## Calculated minimum direct gap, mean nearest-neighbour distance and density across crystals of three elements

For 15 crystals of three elements, the table gives the minimum direct gap, mean nearest-neighbour distance and density that VASP yields at the TM level. Unlike the other columns, the mean atomic mass depends only on the formula.

| crystal | structure | minimum direct gap (eV) | mean nearest-neighbour distance (Å) | mean atomic mass (u) | density (g/cm³) |
|---|---|---|---|---|---|
| ZnGeSb2 | I-42d | 0.20 | 2.62 | 95 | 5.7 |
| In3SbP2 | I-4m2 | 0.19 | 2.61 | 88 | 5.2 |
| Mg3BeTe4 | P-43m | 2.59 | 2.59 | 74 | 4.1 |
| ScGa2N3 | Immm | 1.73 | 2.11 | 38 | 6.1 |
| KTaO3 | R-3 | 4.71 | 2.08 | 54 | 5.9 |
| Hf3TiO8 | Immm | 2.69 | 2.02 | 59 | 8.2 |
| B2AsP | P-4m2 | 1.24 | 1.99 | 32 | 4.3 |
| Hf3GeO8 | Immm | 2.35 | 1.98 | 61 | 8.7 |
| SrCu2O2 | I4_1/amd | 1.66 | 1.97 | 49 | 5.7 |
| YCuO2 | P6_3/mmc | 2.69 | 1.94 | 46 | 5.0 |
| Si2Bi2O7 | Fd-3m | 3.36 | 1.94 | 53 | 8.0 |
| Hf3SiO8 | Immm | 2.72 | 1.91 | 58 | 8.5 |
| CuScO2 | P6_3/mmc | 2.31 | 1.91 | 35 | 4.5 |
| In2Ge2O7 | C2/m | 2.12 | 1.83 | 44 | 5.6 |
| ScVO4 | Cmcm | 3.11 | 1.78 | 27 | 3.4 |

Crystals with a higher mean atomic mass mostly have a larger mean nearest-neighbour distance as well. Hf3SiO8 and ScGa2N3 run against this tendency: Hf3SiO8 has the higher mean atomic mass of the two (58 u against 38 u), yet its mean nearest-neighbour distance, 1.91 Å, is smaller than that of ScGa2N3, 2.11 Å. The table places ZnGeSb2 at the top in mean nearest-neighbour distance, with 2.62 Å, and ScVO4 at the bottom, with 1.78 Å.